Calculated values of volume per atom and elastic constant C44: crystals that contain cobalt

Listed here are 20 crystals that contain cobalt together with their volume per atom and elastic constant C44, as calculated in SevenNet at the SevenNet-0 level.

| crystal | structure | volume per atom (Å³) | C44 (GPa) |
|---|---|---|---|
| AlCoAgRu | F-43m | 14.5 | 4.7 |
| Co2PdSi6 | I4/mmm | 14.0 | 13.3 |
| Co3Cu | R-3m | 11.1 | 15.2 |
| VMnAlCo | F-43m | 12.2 | 18.1 |
| Co3Cu | P-6m2 | 11.1 | 21.1 |
| MgCoNi2C | P4/mmm | 11.0 | 22.1 |
| Co2PdSi6 | P-3m1 | 13.9 | 22.2 |
| Na2FeCoO4 | P-3m1 | 10.9 | 24.0 |
| Al5Co3Ru2 | P-6m2 | 14.1 | 33.6 |
| TiNb2Co8Mo | P3m1 | 12.5 | 35.0 |
| TaNbCo4 | P-6m2 | 12.8 | 38.4 |
| TiAl8Co4 | I4/mmm | 13.5 | 39.6 |
| TaCo2Cu | P4/mmm | 12.3 | 54.1 |
| CoNiCuRu | I-4m2 | 11.9 | 57.3 |
| Fe5CoCuPt | P4/mmm | 12.4 | 71.8 |
| TiCo3Rh3W | P-4m2 | 13.2 | 77.5 |
| Al3CoNiRu | P4mm | 12.5 | 80.7 |
| CoNi2Pd | I4/mmm | 12.1 | 94.3 |
| CoNiPt | P4/nmm | 12.6 | 94.3 |
| CoNi2Rh | Heusler | 11.8 | 124.2 |

Of the crystals listed, AlCoAgRu has the largest volume per atom (14.5 Å³) and Na2FeCoO4 the smallest (10.9 Å³). Knowing the elastic constant C44 of a crystal in this set gives little indication of its volume per atom.